**Results for crystals of space group R-3m that contain sulfur: minimum direct gap, lattice parameter a and minimum optical phonon frequency**

Below are the minimum direct gap, lattice parameter a and minimum optical phonon frequency of 6 crystals of space group R-3m that contain sulfur, all calculated with PBE+D3(BJ) in VASP.

```
crystal	minimum direct gap (eV)	a (Å)	min. optical phonon at Γ (cm⁻¹)
Y2Te2S	0.752	4.12	53.05
Bi2S3	0.567	4.01	43.21
Sb2S3	0.205	3.88	56.14
In2S3	0.974	3.81	-81.20
MgAl2Se2S2	2.316	3.79	41.27
As2S3	0.710	3.60	73.79
```

In terms of minimum direct gap, the range runs from 0.205 eV for Sb2S3 up to 2.316 eV for MgAl2Se2S2. Crystals with a larger minimum direct gap mostly have a lower minimum optical phonon frequency, though not in every case. Y2Te2S and Bi2S3 go the other way. The minimum direct gap is 0.752 eV for Y2Te2S and 0.567 eV for Bi2S3, so larger for Y2Te2S, but the minimum optical phonon frequency of Y2Te2S is higher, 53.05 cm⁻¹ against 43.21 cm⁻¹. In the series As2S3 0.710 eV, Sb2S3 0.205 eV, Bi2S3 0.567 eV, only one element changes, moving down its group, but the minimum direct gap does not move in one direction.

About the phonon table: frequencies shown with a minus sign are imaginary, so the structure they belong to is not stable as given.